Lattice parameter a, elastic constant C33, longitudinal speed of sound and elastic constant C13 for crystals of space group P-4m2 that contain tellurium

Using Quantum ESPRESSO with PBEsol, we calculated the lattice parameter a, elastic constant C33, longitudinal speed of sound and elastic constant C13 of 15 crystals of space group P-4m2 that contain tellurium, and the results are collected in the table.

```
crystal     a (Å)  C33 (GPa)  longitudinal speed of sound (km/s)  C13 (GPa)
MgCdTe2     4.585       48.0                               3.404       33.4
Mg2TeS      4.294       50.3                               4.506       39.7
HgCdTe2     4.610       52.2                               2.966       36.5
ZnCd2HgTe4  4.523       57.2                               3.199       37.8
Cd2TeSe     4.461       57.3                               3.381       40.9
Hg2TeS      4.397       59.4                               2.863       43.6
Cd2TeS      4.371       60.2                               3.581       43.6
MgZnTe2     4.400       60.2                               3.716       36.1
HgZnTe2     4.440       60.6                               3.170       39.0
ZnCdTe2     4.428       62.6                               3.483       38.9
AlAgTe2     4.314       68.3                               3.664       43.6
Zn2TeSe     4.146       78.6                               4.058       46.3
Zn2TeS      4.051       84.3                               4.388       50.2
Be4Te3Se    3.891      105.4                               4.959       43.4
Al2TeC      3.624      143.9                               5.854       65.1
```

- Among all entries, HgCdTe2 shows the largest lattice parameter a (4.610 Å) and Al2TeC the smallest (3.624 Å).
- Crystals with a higher longitudinal speed of sound mostly have a smaller lattice parameter a, though there are exceptions.
- MgCdTe2 and Hg2TeS run against this tendency: MgCdTe2 has the higher longitudinal speed of sound of the two (3.404 km/s against 2.863 km/s), yet its lattice parameter a is larger (4.585 Å against 4.397 Å).
- For Zn2TeS 4.051 Å, Cd2TeS 4.371 Å, Hg2TeS 4.397 Å, where one element moves down its group, the lattice parameter a goes up at every step.
- Averaged over the 6 crystals that contain cadmium, the lattice parameter a is 4.496 Å. For the rest, it is 4.173 Å.